## Computed elastic constant C33, elastic constant C13 and maximum zone-centre phonon frequency without LO shift: crystals of space group P-4m2

The elastic constant C33, elastic constant C13 and maximum zone-centre phonon frequency without LO shift of 12 crystals of space group P-4m2 in this table come from PET-OMAD-S calculations in UPET 0.3.1.

```json
[
  {"crystal": "Al2W5Mo", "C33 (GPa)": 479.05, "C13 (GPa)": 127.0, "max. phonon at Γ, no LO shift (cm⁻¹)": 344.1},
  {"crystal": "AlBP2", "C33 (GPa)": 216.80, "C13 (GPa)": 79.1, "max. phonon at Γ, no LO shift (cm⁻¹)": 654.2},
  {"crystal": "InBP2", "C33 (GPa)": 191.36, "C13 (GPa)": 65.0, "max. phonon at Γ, no LO shift (cm⁻¹)": 630.0},
  {"crystal": "In2SbN", "C33 (GPa)": 90.80, "C13 (GPa)": 60.1, "max. phonon at Γ, no LO shift (cm⁻¹)": 404.0},
  {"crystal": "Si3Sn", "C33 (GPa)": 104.79, "C13 (GPa)": 53.4, "max. phonon at Γ, no LO shift (cm⁻¹)": 452.6},
  {"crystal": "Si5Ge6Pb", "C33 (GPa)": 99.39, "C13 (GPa)": 51.5, "max. phonon at Γ, no LO shift (cm⁻¹)": 390.5},
  {"crystal": "MgHgS2", "C33 (GPa)": 63.43, "C13 (GPa)": 50.9, "max. phonon at Γ, no LO shift (cm⁻¹)": 345.7},
  {"crystal": "SiGe3", "C33 (GPa)": 110.43, "C13 (GPa)": 49.3, "max. phonon at Γ, no LO shift (cm⁻¹)": 384.6},
  {"crystal": "Mg2SeS", "C33 (GPa)": 59.89, "C13 (GPa)": 44.9, "max. phonon at Γ, no LO shift (cm⁻¹)": 317.3},
  {"crystal": "AlGa2Sb4As", "C33 (GPa)": 49.84, "C13 (GPa)": 40.9, "max. phonon at Γ, no LO shift (cm⁻¹)": 321.9},
  {"crystal": "NaAgHgTe2", "C33 (GPa)": 54.73, "C13 (GPa)": 31.1, "max. phonon at Γ, no LO shift (cm⁻¹)": 197.2},
  {"crystal": "KGaCuAs2", "C33 (GPa)": 72.42, "C13 (GPa)": 19.4, "max. phonon at Γ, no LO shift (cm⁻¹)": 242.2}
]
```

Crystals with a higher elastic constant C13 mostly have a higher maximum zone-centre phonon frequency without LO shift as well. Compare Al2W5Mo and Si3Sn: the elastic constant C13 is higher for Al2W5Mo (127.0 GPa, against 53.4 GPa), but the maximum zone-centre phonon frequency without LO shift is lower (344.1 cm⁻¹, against 452.6 cm⁻¹). The highest maximum zone-centre phonon frequency without LO shift belongs to AlBP2 (654.2 cm⁻¹), the lowest to NaAgHgTe2 (197.2 cm⁻¹).